### Comparing electron affinity, ionisation energy and band gap among sheets that contain antimony

The following table gives calculated values for the electron affinity, ionisation energy and band gap of 8 sheets that contain antimony. The calculations were carried out in VASP 6.6.1 with HSE06+D3(BJ). The geometry of each crystal was fixed in advance by a relaxation with PBE+D3(BJ).

```
crystal,form,electron affinity (eV),ionisation energy (eV),band gap (eV)
Sb2Te3,3 layers,4.349,4.757,0.41
BiSb3Te6,2 layers,4.246,4.906,0.66
Sb2Te2Se,2 layers,4.312,4.915,0.60
Sb2Se3,3 layers,4.900,5.240,0.34
Sb4Se3S3,2 layers,3.996,5.476,1.48
Bi3SbTe6,single layer,4.238,5.580,1.34
BiSbS3,2 layers,4.998,6.066,1.07
BiSbBr6,single layer,4.052,7.351,3.30
```

Of the crystals in the table, BiSbS3 has the largest electron affinity, 4.998 eV, and Sb4Se3S3 has the smallest, 3.996 eV. Broadly speaking, the band gap decreases as the electron affinity increases in this set, so that a larger electron affinity generally means a smaller band gap. The tendency does not hold for every pair. Compare BiSbS3 and Sb2Te3: BiSbS3 has the larger electron affinity (4.998 eV against 4.349 eV), while its band gap is larger (1.07 eV against 0.41 eV).